The following table covers 16 aluminium vacancies. The maximum shift of a host atom and defect formation energy given there were calculated in SevenNet 0.13.0 with SevenNet-l3i5.

```
crystal,crystal structure,defect,max. shift of a host atom (Å),defect formation energy (eV)
AlGaIn2O6,R3,"Al vacancy, cell of 39 atoms",0.20,11.105
NbAlO4,Cmmm,"Al vacancy, +2% biaxial strain in the (001) plane, cell of 23 atoms",0.43,11.078
ScAl2GaO6,R3,"Al vacancy (site 1 of 2), cell of 39 atoms",0.19,10.983
Sc2AlGaO6,R3,"Al vacancy, cell of 39 atoms",0.25,10.694
Al2In3P5,R3m,"Al vacancy (site 1 of 2), cell of 29 atoms",0.18,4.118
Al3In3AsP5,P3m1,"Al vacancy (site 2 of 3), cell of 35 atoms",0.36,3.969
Al5GaP6,P31m,"Al vacancy (site 1 of 2), cell of 35 atoms",0.24,3.850
NaLiAl2Se4,C222_1,"Al vacancy (site 1 of 2), cell of 31 atoms",1.76,3.661
Al2AsP,P3m1,"Al vacancy (next to 3 As and 1 P), cell of 35 atoms",0.30,2.906
AlP,wurtzite,"Al vacancy, cell of 47 atoms",0.24,2.459
Al2S3,R-3c,"Al vacancy, cell of 29 atoms",0.20,2.349
V3Al,Pm-3n,"Al vacancy, cell of 31 atoms",0.10,2.208
AlFe3,Cu3Au type,"Al vacancy, cell of 31 atoms",0.04,1.896
AlGaAsN,P3m1,"Al vacancy, cell of 35 atoms",0.45,1.168
AlAs,NiAs type,"Al vacancy, cell of 71 atoms",0.21,0.444
Al4Ga,C2/m,"Al vacancy (next to 9 Al and 3 Ga), cell of 34 atoms",0.27,0.291
```

As far as this table shows, the maximum shift of a host atom gives no clear indication of the defect formation energy. At 11.105 eV, the defect formation energy of the Al vacancy in AlGaIn2O6 is the highest in the table. That of the Al vacancy in Al4Ga, at 0.291 eV, is the lowest. The 4 crystals that contain oxygen have a mean defect formation energy of 10.965 eV, the others one of 2.443 eV. All defects considered here are neutral. Their energies are given for atoms exchanged with the pure elements.